Calculated shear moduli of crystals of space group R-3m

For 10 crystals of space group R-3m, the shear moduli were calculated with MACE-MPA-0. The program used was MACE 0.3.16. The table below shows the results. Unlike the other columns, the mean atomic mass is fixed by the formula and needs no calculation.

| crystal | shear modulus (GPa) | mean atomic mass (u) |
|---|---|---|
| Sn2Te3S | 7.1 | 109 |
| MgCr4Te8 | 14.5 | 96 |
| Ni3Ag2 | 45.2 | 78 |
| LiAg7O4 | 4.6 | 69 |
| MoSn3S8 | 21.9 | 59 |
| NaSbS2 | 23.5 | 52 |
| ZrNiSi4 | 61.8 | 44 |
| ZrCr4N5 | 82.3 | 37 |
| ZrSi5N8 | 180.0 | 25 |
| Al2CoB6 | 58.0 | 20 |

- Of all crystals in the table, ZrSi5N8 has the highest shear modulus and LiAg7O4 the lowest.
- The table shows a tendency for the mean atomic mass to decrease as the shear modulus increases. Some crystals do not fit this tendency.
- The tendency does not hold for MgCr4Te8 and LiAg7O4. For MgCr4Te8, the shear modulus is 14.5 GPa and the mean atomic mass is 96 u. For LiAg7O4, they are 4.6 GPa and 69 u. So MgCr4Te8 has the higher shear modulus but the higher mean atomic mass.
- The tendency also fails for Ni3Ag2 and MoSn3S8. Ni3Ag2 has the higher shear modulus of the two (45.2 GPa and 21.9 GPa), yet the mean atomic mass of Ni3Ag2, 78 u, is higher than the 59 u of MoSn3S8.
- Split the table in two groups. The 3 crystals that contain zirconium have a mean shear modulus of 108.0 GPa, and all others have a mean of 25.0 GPa.